Crystals of space group P4/mmm, calculated formation energy, density and mean nearest-neighbour distance

Below are 12 crystals of space group P4/mmm with their formation energy, density and mean nearest-neighbour distance. Each value was computed in VASP at the PBEsol level.

| crystal | formation energy (eV/atom) | density (g/cm³) | mean nearest-neighbour distance (Å) |
|---|---|---|---|
| LaSc2AlO6 | -2.59 | 4.54 | 2.160 |
| Ta2Al8NiCu | -0.04 | 5.26 | 2.619 |
| TiNbSn2O6 | -2.19 | 6.31 | 2.116 |
| ZrNbSn2O6 | -2.20 | 6.33 | 2.188 |
| BaSr2Ge3O9 | -2.32 | 6.58 | 2.070 |
| BaIn2SnO6 | -1.37 | 6.79 | 2.226 |
| InPbSe2 | -0.46 | 7.47 | 2.985 |
| AlNi6Cu | -0.20 | 8.55 | 2.470 |
| TaNbTl2O6 | -2.19 | 9.84 | 2.183 |
| LaPbBi2 | -0.58 | 10.60 | 3.435 |
| MnNi6Pt | -0.06 | 11.12 | 2.486 |
| TaVRh2 | -0.42 | 12.73 | 2.646 |

In most cases, where the formation energy is higher, the mean nearest-neighbour distance is larger. The trend fails for MnNi6Pt against LaPbBi2. Formation energy: -0.06 eV/atom and -0.58 eV/atom. Mean nearest-neighbour distance: 2.486 Å and 3.435 Å. The mean nearest-neighbour distance of MnNi6Pt is smaller despite the higher formation energy. The formation energy is highest for Ta2Al8NiCu and lowest for LaSc2AlO6. The two values are -0.04 eV/atom and -2.59 eV/atom.